Here are 17 crystals of three elements with their maximum atomic spin moment, volume per atom and formation energy. The values come from PBE calculations run in VASP.

```
crystal    structure  max. spin moment of an atom (μB)  volume per atom (Å³)  formation energy (eV/atom)
Eu2TeSe         R-3m                               6.6                 31.33                       -1.86
Lu4Ni9As5       R-3m                               0.0                 14.99                       -0.56
Ti5FeSn3    P6_3/mcm                               0.0                 17.93                       -0.35
Ni2OsSn7        Fmm2                               0.0                 21.00                       -0.03
MnPdGe4       I4/mcm                               2.9                 16.68                       -0.03
V6Ni6C         Fd-3m                               0.0                 11.57                       -0.19
V5CoSb3     P6_3/mcm                               0.4                 15.83                        0.03
Sr3V7B2     P6_3/mmc                               2.5                 18.52                        0.49
V7Ni6C8         P6/m                               1.9                  9.85                        0.05
Cr2Tl12Mo         Cm                               3.3                 26.91                        0.32
BaFe12B6        R-3m                               2.1                 10.80                       -0.17
Cr9FeB6         I4/m                               1.0                  9.10                       -0.41
SrMn5As3        Cmcm                               2.3                 16.08                       -0.31
Nb3Co2Si       Fd-3m                               0.0                 14.58                       -0.38
BaGa9Ni2      P6/mmm                               0.0                 18.72                       -0.33
CoNi3B2         Fmm2                               0.7                  8.75                       -0.26
Ti4Ga2Ni7       Pbam                               0.0                 13.08                       -0.39
```

There's no clear trend linking the volume per atom to the maximum atomic spin moment among these crystals. For the 4 crystals that contain boron, the mean volume per atom is 11.79 Å³. For all the others it is 17.58 Å³. The volume per atom ranges from 8.75 Å³ for CoNi3B2 up to 31.33 Å³ for Eu2TeSe.

Keep in mind that PBE tends to overestimate volumes a little, which makes the densities slightly too low.